Values of maximum atomic spin moment and maximum gap near the Fermi level for 7 point defects in crystals that contain zinc are given below. They were computed with GPAW using PBE+D3. Input structures: relaxed with PBE.

\begin{tabular}{lrrrr}
\hline
crystal & crystal structure & defect & max. spin moment of an atom (μB) & max. gap near the Fermi level (eV) \\
\hline
ZnCdTe2 & P-4m2 & 12.5\% In, −2\% biaxial strain in the (001) plane & 0.13 & 0.5 \\
MgZnCdO3 & P3m1 & Zn vacancy, cell of 23 atoms & 0.24 & 0.8 \\
ZnIn2O4 & spinel & In vacancy, cell of 27 atoms & 0.27 & 0.9 \\
MgZnO2 & P3m1 & Ag-doped, cell of 36 atoms & 0.27 & 1.3 \\
CdZnS2 & P-4m2 & Bi-doped, −1.5\% biaxial strain in the (001) plane, cell of 32 atoms & 0.17 & 1.4 \\
MgZnGa4O8 & F-43m & Zn-on-Ga antisite, cell of 28 atoms & 0.12 & 2.1 \\
MgZnSiGeO6 & R3 & Ge vacancy, cell of 39 atoms & 0.33 & 2.8 \\
\hline
\end{tabular}

The largest value of maximum gap near the Fermi level belongs to the Ge vacancy in MgZnSiGeO6 (2.8 eV), the smallest to ZnCdTe2 with 12.5% In (0.5 eV). Across the listed crystals, maximum gap near the Fermi level and maximum atomic spin moment vary without a clear connection.